# Computed density of states near the Fermi level and defect formation energy of carbon vacancies

The following table reports calculated values of the density of states near the Fermi level and defect formation energy for 10 carbon vacancies, obtained at the PBE level in SIESTA.

```json
[
  {"crystal": "Ge3C", "crystal structure": "P3m1", "defect": "C vacancy, cell of 35 atoms", "DOS within 0.4 eV of the Fermi level (states/eV per atom)": 0.200, "defect formation energy (eV)": -0.8},
  {"crystal": "Zr4MoC5", "crystal structure": "R-3m", "defect": "C vacancy (site 3 of 3), cell of 29 atoms", "DOS within 0.4 eV of the Fermi level (states/eV per atom)": 0.240, "defect formation energy (eV)": -0.6},
  {"crystal": "MgHfOs2C4", "crystal structure": "P4mm", "defect": "C vacancy (site 2 of 4), cell of 31 atoms", "DOS within 0.4 eV of the Fermi level (states/eV per atom)": 0.402, "defect formation energy (eV)": -0.5},
  {"crystal": "VAlC2", "crystal structure": "P3m1", "defect": "C vacancy (next to 1 Al and 3 V), cell of 31 atoms", "DOS within 0.4 eV of the Fermi level (states/eV per atom)": 0.277, "defect formation energy (eV)": 0.1},
  {"crystal": "ScNbC2", "crystal structure": "R-3m", "defect": "C vacancy, −0.5% biaxial strain in the (0001) plane, cell of 27 atoms", "DOS within 0.4 eV of the Fermi level (states/eV per atom)": 0.243, "defect formation energy (eV)": 0.5},
  {"crystal": "Si8GeC3", "crystal structure": "Cm", "defect": "C vacancy (site 2 of 3), cell of 35 atoms", "DOS within 0.4 eV of the Fermi level (states/eV per atom)": 0.177, "defect formation energy (eV)": 0.9},
  {"crystal": "ZrTa2C3", "crystal structure": "P-3m1", "defect": "C vacancy (next to 3 Ta and 3 Zr), cell of 23 atoms", "DOS within 0.4 eV of the Fermi level (states/eV per atom)": 0.313, "defect formation energy (eV)": 1.1},
  {"crystal": "Si4Ge2SnC3", "crystal structure": "Cm", "defect": "C vacancy (site 1 of 3), cell of 29 atoms", "DOS within 0.4 eV of the Fermi level (states/eV per atom)": 0.196, "defect formation energy (eV)": 1.5},
  {"crystal": "NbSi3C4", "crystal structure": "P3m1", "defect": "C vacancy (site 1 of 4), cell of 31 atoms", "DOS within 0.4 eV of the Fermi level (states/eV per atom)": 0.305, "defect formation energy (eV)": 3.0},
  {"crystal": "LiBC5", "crystal structure": "Amm2", "defect": "C vacancy (site 1 of 3), cell of 27 atoms", "DOS within 0.4 eV of the Fermi level (states/eV per atom)": 0.103, "defect formation energy (eV)": 6.7}
]
```

No consistent connection between the density of states near the Fermi level and the defect formation energy emerges from these data. Of the crystals in the table, the C vacancy in LiBC5 has the highest defect formation energy, at 6.7 eV, while the C vacancy in Ge3C has the lowest, at -0.8 eV. The defect energies are for neutral defects, with atoms exchanged with the pure elements.